We calculate the lattice parameter a and effective electron mass of 6 crystals of space group R-3m with revPBE+D3(BJ), using VASP, and collect the results in the table below.

\begin{tabular}{lrr}
\hline
crystal & a (Å) & electron mass (mₑ) \\
\hline
LiBiO2 & 3.43 & 0.380 \\
AgBiO2 & 3.59 & 0.430 \\
KBiO2 & 3.59 & 0.350 \\
RbBiO2 & 3.63 & 0.339 \\
AgHF2 & 3.86 & 0.588 \\
PbI2 & 4.52 & 0.347 \\
\hline
\end{tabular}

Knowing the lattice parameter a of a crystal here says little about its effective electron mass. With 0.588 mₑ, AgHF2 tops the table in effective electron mass, and RbBiO2 comes last with 0.339 mₑ.